Calculations with PBE in VASP supplied the surface energy and work function of the 15 films that contain ruthenium shown in the table.

```
crystal          crystal structure    film  surface energy (J/m²)  work function (eV)
CoIrRu2(100)                I4/mmm   3.7 Å                   2.79                 5.0
LaRu2P2(101)                I4/mmm  11.4 Å                   1.49                 4.6
CoRu2Sn(110)               Heusler   8.8 Å                   1.61                 4.5
NbAlRu2(110)               Heusler   6.6 Å                   2.52                 4.5
NiRuSiGe(001)               P2_1/m  12.9 Å                   1.45                 4.5
RhRu(11-20)                   R-3m   4.0 Å                   2.58                 4.4
CoRuSi2(100)                  P2_1  13.8 Å                   2.34                 4.4
NiPdRuSi6(100)                I4mm   3.9 Å                   1.12                 4.4
PtRu2(001)                    Immm  16.5 Å                   3.16                 4.4
In3Ru(001)                P4_2/mnm  11.1 Å                   1.24                 4.2
ScHfRu2(110)                P4/mmm   4.6 Å                   2.05                 4.1
ZrRuN2(11-20)                 R-3m   5.0 Å                   2.82                 4.0
Fe2Ru(100)                    Fmmm   4.3 Å                   2.60                 3.9
Zr3RuW2Si3(010)               Amm2  12.2 Å                   2.60                 3.9
RbRuMoAs2(100)               I-4m2   7.8 Å                   1.07                 3.8
```

In these crystals, the work function and the surface energy do not appear to be related in any clear way. Of all entries, the highest surface energy belongs to PtRu2(001) (3.16 J/m²) and the lowest surface energy to RbRuMoAs2(100) (1.07 J/m²).